### Calculated electron affinity and minimum direct gap of single layers that contain sulfur

Listed here are 10 single layers that contain sulfur together with their electron affinity and minimum direct gap, as calculated in GPAW at the r2SCAN level. The crystal structures were relaxed beforehand with PBE.

```
crystal,electron affinity (eV),minimum direct gap (eV)
PtSnS4,5.0,2.0
ZrS2,5.3,2.0
Ge2Sb2S5,4.8,0.8
Sn2Se3S,5.3,1.2
Sb2Te2S,4.2,1.1
Bi2S3,5.3,1.7
TiS2,5.8,0.6
ZrSnS4,6.3,1.2
ZrPtS4,5.3,1.3
HfS2,5.1,2.4
```

The minimum direct gap ranges from 0.6 eV for TiS2 to 2.4 eV for HfS2. The minimum direct gap shows no obvious dependence on the electron affinity across the table.